For 11 crystals that contain zirconium, the volume per atom, density and formation energy were calculated with r2SCAN, using VASP. The results are given in the following table. Values of the mean atomic mass were taken from the chemical formula and did not come from the calculations.

| crystal | mean atomic mass (u) | volume per atom (Å³) | density (g/cm³) | formation energy (eV/atom) |
|---|---|---|---|---|
| ZrSi4C5 (R3m) | 26.36 | 11.481 | 3.813 | -0.209 |
| ZrNbF6 (Fm-3m) | 37.26 | 17.950 | 3.447 | -3.216 |
| Sr3Sc2ZrO9 (P-3m1) | 39.20 | 14.069 | 4.627 | -3.221 |
| ZrTi2VSi6Ge2 (C2) | 45.97 | 14.697 | 5.194 | -0.429 |
| La4Zr3O12 (R-3) | 53.75 | 13.810 | 6.463 | -3.816 |
| Zr2HfAlN4 (Pmm2) | 55.49 | 11.136 | 8.275 | -1.739 |
| ZrCoRuSi2 (I-4m2) | 61.48 | 14.455 | 7.062 | -0.785 |
| ZrS (NiAs type) | 61.64 | 17.711 | 5.779 | -1.766 |
| Zr3TaGe2C2 (Cmm2) | 77.99 | 20.273 | 6.388 | -0.177 |
| Zr6FeTe2 (P-62m) | 95.38 | 21.163 | 7.484 | -0.547 |
| ZrNbPt2 (Amm2) | 143.57 | 17.588 | 13.556 | -0.839 |

Of the crystals in the table, ZrNbPt2 had the highest density, at 13.556 g/cm³, and ZrNbF6 the lowest, at 3.447 g/cm³. On the whole, the mean atomic mass increased with the density, so that crystals with a higher density mostly had a higher mean atomic mass.

A comparison of Zr2HfAlN4 and Zr3TaGe2C2 gave a contrary result: Zr2HfAlN4 had a higher density (8.275 g/cm³, against 6.388 g/cm³ for Zr3TaGe2C2), but its mean atomic mass was lower (55.49 u, against 77.99 u). Zr3TaGe2C2 was less dense than Zr2HfAlN4 even though its atoms were heavier. The explanation was the volume per atom, which was 20.273 Å³ for Zr3TaGe2C2 compared with 11.136 Å³ for Zr2HfAlN4.